The table lists the Fermi velocity and Poisson's ratio of 17 crystals of two elements, which we calculate with r2SCAN in the unnamed plane-wave code.

```
crystal             mean Fermi velocity (×10⁵ m/s)  Poisson's ratio
IrRu (P4/mmm)                                7.128           0.2254
LiLu (CsCl type)                             3.752           0.2348
LaAl (CsCl type)                             5.328           0.2440
ZrN (NiAs type)                              6.317           0.2533
ThAl (Cmcm)                                  3.662           0.2672
TaGe (rock salt)                             6.247           0.3043
Al3Cu (C2/m)                                11.387           0.3106
TiMo3 (Cmmm)                                 4.629           0.3121
Sc3Tl (Cu3Au type)                           1.616           0.3144
MoN (NiAs type)                              7.217           0.3340
AgMo3 (P4/mmm)                               3.565           0.3347
AlPd (CsCl type)                            10.334           0.3455
LuMg3 (Cu3Au type)                           5.746           0.3539
Ta2Nb (CdI2 type)                            3.966           0.3619
AgMo3 (Cmmm)                                 6.012           0.3692
AuPd (CsCl type)                             5.076           0.4059
AuSn3 (Cu3Au type)                           9.890           0.4685
```

The largest value of the Poisson's ratio belongs to AuSn3 (0.4685) and the smallest to IrRu (0.2254). For these crystals, knowing the Poisson's ratio tells us little about the Fermi velocity.